# Density, longitudinal speed of sound, Poisson's ratio and bulk modulus of crystals that contain fluorine

We calculate the density, longitudinal speed of sound, Poisson's ratio and bulk modulus of 7 crystals that contain fluorine. We use PET-MAD-S 1.6 and run the calculations in UPET 0.3.1. The table below shows the results.

```
crystal   structure  density (g/cm³)  longitudinal speed of sound (km/s)  Poisson's ratio  bulk modulus (GPa)
CsTiTlF6       P3m1            5.359                                2.87            0.301               27.37
Ga4As3F3         C2            4.968                                4.01            0.272               46.62
Na3AgF4       Pm-3m            3.950                                4.63            0.324               55.22
K2AlF5       P4/mmm            2.592                                5.05            0.243               36.15
NaMgF3         Cmcm            3.189                                6.23            0.275               72.58
Ca3PF3        Pm-3m            2.352                                6.36            0.194               46.94
Mo2P3F3        Cmmm            3.490                                6.71            0.310               99.49
```

The longitudinal speed of sound and the density tend to move in opposite directions. A higher longitudinal speed of sound usually goes with a lower density. K2AlF5 has a longitudinal speed of sound of 5.05 km/s and a density of 2.592 g/cm³. Mo2P3F3 has a higher longitudinal speed of sound, 6.71 km/s. Its density, 3.490 g/cm³, is nonetheless higher. This pair goes against the trend. CsTiTlF6 has the highest density in the table, at 5.359 g/cm³. Ca3PF3 has the lowest, at 2.352 g/cm³.